Poisson's ratio and transverse speed of sound in crystals of space group P4/mmm, calculated values

Below are 19 crystals of space group P4/mmm. The columns give their Poisson's ratio and transverse speed of sound. These values come from MACE-MPA-0 calculations in MACE 0.3.16. Unlike the other values, the mean atomic mass is not computed. It comes from the formula alone.

```
crystal	mean atomic mass (u)	Poisson's ratio	transverse speed of sound (km/s)
LaPbBi2	191.0	0.4249	0.887
NaGa6Pd	68.5	0.3552	1.671
LuBi2ClO4	86.5	0.3040	1.905
MgSnSe2	75.2	0.3116	2.080
GaInAs2	83.6	0.3065	2.144
In2CoNi	86.8	0.3294	2.253
Ta3Cr5	100.4	0.3412	2.665
NiRu2Si2Ge	64.9	0.3779	2.682
SrNb2PbO6	57.7	0.3508	2.863
Hf2SnPbO6	77.9	0.3034	2.924
Ba2TaRuO6	65.3	0.3015	3.039
CaHf2PbO6	70.0	0.2888	3.177
Co2NiIr	92.2	0.2649	3.180
TaWC2	97.2	0.3220	3.272
CsLaHf2O6	72.5	0.2748	3.285
Co2NiRu	69.4	0.2781	3.450
Ba4CaSn5O15	56.9	0.2508	3.527
ZrAl2PbO6	44.8	0.2328	3.969
TiVC2	30.7	0.2425	6.028
```

Of all crystals here, LaPbBi2 has the highest Poisson's ratio. Its value is 0.4249. The lowest Poisson's ratio is that of ZrAl2PbO6, at 0.2328. The Poisson's ratio mostly falls as the transverse speed of sound grows. A few crystals may break this pattern. An exception: SrNb2PbO6 has a transverse speed of sound of 2.863 km/s, above the 1.905 km/s of LuBi2ClO4. Its Poisson's ratio, 0.3508, is higher than the 0.3040 of LuBi2ClO4.